Calculated outward shift of the neighbours and maximum shift of a host atom for 14 point defects in crystals that contain nitrogen (SevenNet-0+D3(BJ), SevenNet).

| crystal | crystal structure | defect | mean outward shift of neighbours (Å) | max. shift of a host atom (Å) |
|---|---|---|---|---|
| GaIn2N3 | P3m1 | Ga vacancy (site 1 of 2), cell of 35 atoms | 0.41 | 0.51 |
| Al2PN | R3m | Al vacancy (3-fold site), cell of 27 atoms | 0.34 | 0.34 |
| Al6P5N | P31m | Al vacancy (site 1 of 3), cell of 35 atoms | 0.32 | 0.33 |
| Sr2NCl | R-3m | Sr vacancy, +1% biaxial strain in the (0001) plane, cell of 27 atoms | 0.30 | 0.30 |
| AlGa2N3 | P3m1 | Al vacancy (site 2 of 2), cell of 47 atoms | 0.28 | 0.34 |
| Li3N | P6/mmm | N vacancy, cell of 31 atoms | 0.17 | 0.98 |
| Sc2InN3 | I4/mmm | Sc vacancy, cell of 29 atoms | 0.16 | 0.17 |
| YSc2AlN4 | R3m | Al vacancy, cell of 31 atoms | 0.14 | 0.16 |
| Si3N4 | I-43d | Si vacancy, cell of 27 atoms | 0.12 | 0.12 |
| Sc7InN8 | Cmmm | N vacancy (site 4 of 4), cell of 31 atoms | 0.09 | 0.13 |
| Si2GeN4 | P2_1/m | Ge vacancy, cell of 27 atoms | 0.03 | 0.11 |
| Nb2VN3 | Pmn2_1 | N vacancy (next to 4 Nb and 2 V), cell of 23 atoms | 0.02 | 0.10 |
| Al2GaInN4 | Cm | N vacancy (site 8 of 8), cell of 31 atoms | -0.05 | 0.29 |
| Ge3N4 | P6_3/m | Ge vacancy, cell of 27 atoms | -0.08 | 0.18 |

- Of all entries, the Ga vacancy in GaIn2N3 shows the largest outward shift of the neighbours (0.41 Å) and the Ge vacancy in Ge3N4 the smallest (-0.08 Å).
- The maximum shift of a host atom broadly follows the outward shift of the neighbours: a larger outward shift of the neighbours usually comes with a larger maximum shift of a host atom.
- The trend fails for the Si vacancy in Si3N4 and the N vacancy in Al2GaInN4. Although the outward shift of the neighbours of the Si vacancy in Si3N4 is larger (0.12 Å, against -0.05 Å), its maximum shift of a host atom is smaller, at 0.12 Å against 0.29 Å.